Using VASP 6.6.1 with PBE+D3(BJ), I calculated the lattice parameter a and bulk modulus of 11 crystals of space group P-3m1 that contain sulfur, and these are the values.

```
crystal   a (Å)  bulk modulus (GPa)
PtSn2S6  3.6317                42.1
Ga2S3    3.5292                45.6
TiSeS    3.3808                44.7
PtSeS    3.6732                65.7
ZrHfS4   3.6153                40.1
Mo2Se3S  3.2442                57.4
In2Se2S  3.9143                33.5
SnSeS    3.7547                34.9
Ga2SeS   3.6799                33.0
NbSeS    3.3674                53.9
Al2S3    3.4610                46.9
```

The bulk modulus ranges from 33.0 GPa for Ga2SeS to 65.7 GPa for PtSeS. Crystals with a larger lattice parameter a mostly have a lower bulk modulus.

An exception to this tendency: PtSeS has a lattice parameter a of 3.6732 Å, above the 3.3808 Å of TiSeS, but its bulk modulus (65.7 GPa) is higher than that of TiSeS (44.7 GPa). For PtSeS the lattice parameter a is 3.6732 Å and the bulk modulus 65.7 GPa. For Ga2SeS the lattice parameter a is similar at 3.6799 Å, but the bulk modulus is clearly different at 33.0 GPa.